### Calculated lattice parameter a and maximum atomic spin moment for crystals of space group I4/m

Here 9 crystals of space group I4/m appear with their lattice parameter a and maximum atomic spin moment, each computed with PBE using Quantum ESPRESSO 7.5.

```
crystal    a (Å)  max. spin moment of an atom (μB)
Na4IrO4    7.275                              1.18
VAu4       6.515                              1.92
Sr2ZrRuO6  5.698                              1.09
Sr2HfRuO6  5.684                              1.09
Sr2NbRuO6  5.642                              0.60
La2ScTiO6  5.622                              0.45
Sr2TiRuO6  5.561                              1.07
CoRePb2O6  5.556                              2.38
Ca2CoReO6  5.493                              2.31
```

The table reveals no clear link between the lattice parameter a and the maximum atomic spin moment. These results say nothing about whether every crystal here can actually be made. Some are known only from calculations.